Calculated lattice parameter a and band gap of crystals of space group I4/mmm that contain oxygen

For 8 crystals of space group I4/mmm that contain oxygen, the lattice parameter a and band gap were calculated in GPAW 26.7.0 at the WC level and are listed in the table.

| crystal | a (Å) | band gap (eV) |
|---|---|---|
| Bi2TeO2 | 3.9659 | 0.00 |
| K4Br2O | 5.1352 | 1.12 |
| Sc2SeO2 | 3.5852 | 1.15 |
| K2Na2Br2O | 5.1835 | 1.22 |
| SiPb2O4 | 3.7041 | 1.41 |
| Na4Br2O | 4.5075 | 2.01 |
| BaO2 | 3.7926 | 2.04 |
| Sr2SiO4 | 3.7049 | 4.19 |

The lattice parameter a is largest for K2Na2Br2O and smallest for Sc2SeO2, with values of 5.1835 Å and 3.5852 Å. In this set, the lattice parameter a does not follow the band gap in any clear way. Crystals that contain bromine (3 of them) average 4.9421 Å in lattice parameter a, compared with 3.7505 Å for the remaining entries.